Calculations with DD-r2SCANH in the unnamed plane-wave code supply the maximum atomic spin moment and gap between filled and empty levels of 6 bismuth-doped crystals, and these values make up the table below. The geometries were not optimized anew: they had been relaxed beforehand with r2SCAN.

| crystal | crystal structure | defect | max. spin moment of an atom (μB) | gap between filled and empty levels (eV) |
|---|---|---|---|---|
| GeS2 | Fdd2 | Bi-doped, cell of 36 atoms | 0.261 | 1.735 |
| Al2CuAsSe2 | I-4m2 | Bi-doped, cell of 30 atoms | 0.218 | 1.014 |
| GeSe2 | I-42d | Bi-doped, cell of 48 atoms | 0.154 | 1.026 |
| SiS2 | I-42d | Bi-doped, cell of 48 atoms | 0.154 | 1.407 |
| Cu2ZnSnS4 | I-4 | Bi-doped, cell of 40 atoms | 0.115 | 0.018 |
| CdCuAgSiTe4 | I-4 | Bi-doped, cell of 40 atoms | 0.101 | 0.500 |

A general tendency may be observed here: the larger the maximum atomic spin moment, the larger, as a rule, the gap between filled and empty levels. One exception is Bi-doped Al2CuAsSe2. Its maximum atomic spin moment of 0.218 μB exceeds the 0.154 μB of Bi-doped SiS2, while its gap between filled and empty levels, at 1.014 eV, is smaller than that of Bi-doped SiS2, at 1.407 eV. Among these crystals, Bi-doped GeS2 has the largest maximum atomic spin moment and Bi-doped CdCuAgSiTe4 the smallest.